# Distance to the site's neighbours, change in volume per atom and maximum gap near the Fermi level across bismuth-doped crystals

The table below lists the distance to the site's neighbours, change in volume per atom and maximum gap near the Fermi level of 14 bismuth-doped crystals, all calculated with PBE+D3(BJ) in GPAW.

```
crystal    crystal structure                                                              defect  mean distance to neighbours (Å)  change in volume (%)  max. gap near the Fermi level (eV)
TiSnF8                  Cmmm                                          Bi-doped, cell of 40 atoms                           2.1388                 5.297                                2.00
WMoTe2S2                P3m1                                          Bi-doped, cell of 24 atoms                           2.8608                 4.200                                0.31
MoS2                P6_3/mmc                                          Bi-doped, cell of 24 atoms                           2.8654                 3.587                                0.54
Mo2Te2SeS               P3m1                                          Bi-doped, cell of 24 atoms                           2.8072                 2.585                                0.29
ZrHfSnS6                P3m1                                          Bi-doped, cell of 36 atoms                           2.9976                 2.109                                0.81
MoSe2               P6_3/mmc                                          Bi-doped, cell of 24 atoms                           2.8589                 1.823                                0.56
ZrHf3Se8                P2/m                                          Bi-doped, cell of 24 atoms                           2.8820                 1.820                                0.47
Hf3Se2S4                  Cm                                          Bi-doped, cell of 27 atoms                           3.0293                 1.452                                0.37
HfSeS                   P3m1                                          Bi-doped, cell of 45 atoms                           2.8554                 1.369                                0.30
WMoSeS3                 P3m1                                          Bi-doped, cell of 36 atoms                           2.8930                 1.152                                0.41
WMoTe2Se2              P-6m2                                          Bi-doped, cell of 24 atoms                           2.8138                 1.003                                0.48
Hf2Se3S                P-3m1                                          Bi-doped, cell of 36 atoms                           3.0087                 0.745                                0.36
Ga2TeSe                  R3m  Bi-doped, −1% biaxial strain in the (0001) plane, cell of 28 atoms                           2.6906                -0.380                                0.33
BaSnF4                P4/nmm                                          Bi-doped, cell of 24 atoms                           2.3324                -2.550                                2.46
```

Of all the entries, Bi-doped Mo2Te2SeS has the smallest maximum gap near the Fermi level (0.29 eV), while Bi-doped BaSnF4 has the largest (2.46 eV). In this table I can't see any clear relation between distance to the site's neighbours and maximum gap near the Fermi level. The 3 crystals that contain tin have a mean maximum gap near the Fermi level of 1.76 eV, and the rest have a mean of 0.40 eV.